Calculated volume per atom and elastic constant C11 of crystals of two elements

Below are 9 crystals of two elements with their volume per atom and elastic constant C11, all calculated with SevenNet-l3i5 using SevenNet.

\begin{tabular}{lrr}
\hline
crystal & volume per atom (Å³) & C11 (GPa) \\
\hline
Ni3Au (R-3m) & 13.161 & 266.8 \\
Nb5Se4 (I4/m) & 19.247 & 114.5 \\
Al6Co (I4/mmm) & 15.204 & 176.6 \\
Co4N (Pm-3m) & 10.347 & 268.6 \\
FeGe2 (P4/mmm) & 14.647 & 123.0 \\
TiIr7 (Fm-3m) & 14.420 & 446.2 \\
TiPd3 (Cu3Au type) & 15.167 & 231.7 \\
CuO (P4\_2/mmc) & 11.132 & 196.1 \\
BaAl2 (cubic Laves) & 26.192 & 70.4 \\
\hline
\end{tabular}

TiIr7 has the highest elastic constant C11 in the table, 446.2 GPa. BaAl2 has the lowest elastic constant C11, 70.4 GPa. Crystals with a larger volume per atom mostly have a lower elastic constant C11. TiIr7 breaks this tendency: its volume per atom is larger than that of CuO (14.420 Å³ against 11.132 Å³), yet its elastic constant C11 is higher (446.2 GPa against 196.1 GPa). With almost equal volume per atom, 14.647 Å³ for FeGe2 and 14.420 Å³ for TiIr7, the two still differ clearly in elastic constant C11, 123.0 GPa against 446.2 GPa.